Listed below are 6 crystals of space group Amm2 with their density, band gap and volume per atom, as obtained from r2SCAN calculations in the unnamed code. Mean atomic mass: obtained from the formula, not computed.

| crystal | density (g/cm³) | band gap (eV) | volume per atom (Å³) | mean atomic mass (u) |
|---|---|---|---|---|
| KNbO3 | 4.591 | 2.492 | 13.0 | 36 |
| HfTaN2 | 14.534 | 0.000 | 11.1 | 97 |
| Ta3WMo2 | 15.193 | 0.000 | 16.7 | 153 |
| YBi3Se2O4 | 8.494 | 1.827 | 18.3 | 94 |
| RbLuTi2O6 | 6.222 | 2.797 | 12.1 | 45 |
| Zn7CdO8 | 5.906 | 0.888 | 12.3 | 44 |

Crystals with a larger band gap tend to have a lower mean atomic mass. An exception is YBi3Se2O4: its band gap is larger than that of Zn7CdO8 (1.827 eV against 0.888 eV), but its mean atomic mass is higher (94 u against 44 u).